We calculate the volume per atom and density of 13 crystals that contain fluorine with PET-OMat-S, using UPET, and collect the results in the table below. The formula gives the mean atomic mass, so no calculation enters it.

```json
[
  {"crystal": "K2NiF4 (I4/mmm)", "mean atomic mass (u)": 30.41, "volume per atom (Å³)": 15.6, "density (g/cm³)": 3.2},
  {"crystal": "RbCuF3 (cubic perovskite)", "mean atomic mass (u)": 41.20, "volume per atom (Å³)": 14.2, "density (g/cm³)": 4.8},
  {"crystal": "Rb2NiF6 (Fm-3m)", "mean atomic mass (u)": 38.18, "volume per atom (Å³)": 17.6, "density (g/cm³)": 3.6},
  {"crystal": "LuF3 (ReO3 type)", "mean atomic mass (u)": 57.99, "volume per atom (Å³)": 19.2, "density (g/cm³)": 5.0},
  {"crystal": "FeCuRh2F12 (P-1)", "mean atomic mass (u)": 34.57, "volume per atom (Å³)": 12.6, "density (g/cm³)": 4.5},
  {"crystal": "CuF2 (rutile)", "mean atomic mass (u)": 33.85, "volume per atom (Å³)": 11.6, "density (g/cm³)": 4.9},
  {"crystal": "LiGaPdF6 (P-31c)", "mean atomic mass (u)": 33.01, "volume per atom (Å³)": 11.9, "density (g/cm³)": 4.6},
  {"crystal": "LuF3 (P-3m1)", "mean atomic mass (u)": 57.99, "volume per atom (Å³)": 13.8, "density (g/cm³)": 7.0},
  {"crystal": "In2CoF4 (I4/mmm)", "mean atomic mass (u)": 52.08, "volume per atom (Å³)": 17.4, "density (g/cm³)": 5.0},
  {"crystal": "KNb4O5F (P4/mmm)", "mean atomic mass (u)": 46.34, "volume per atom (Å³)": 13.7, "density (g/cm³)": 5.6},
  {"crystal": "MgZnF4 (I4_1/a)", "mean atomic mass (u)": 27.61, "volume per atom (Å³)": 11.6, "density (g/cm³)": 4.0},
  {"crystal": "CsMgF3 (cubic perovskite)", "mean atomic mass (u)": 42.84, "volume per atom (Å³)": 15.4, "density (g/cm³)": 4.6},
  {"crystal": "CoF2 (rutile)", "mean atomic mass (u)": 32.31, "volume per atom (Å³)": 12.1, "density (g/cm³)": 4.4}
]
```

At the top of the range for density stands LuF3 (P-3m1) with 7.0 g/cm³. At the bottom stands K2NiF4 with 3.2 g/cm³. Crystals with a higher mean atomic mass mostly have a higher density as well.

One departure is seen for Rb2NiF6, whose mean atomic mass of 38.18 u is higher than the 33.01 u of LiGaPdF6, while its density of 3.6 g/cm³ is lower than the 4.6 g/cm³ of LiGaPdF6. With a volume per atom of 17.6 Å³ against 11.9 Å³, Rb2NiF6 spreads its mass over more space than LiGaPdF6 does. That is why it is less dense even with the heavier atoms.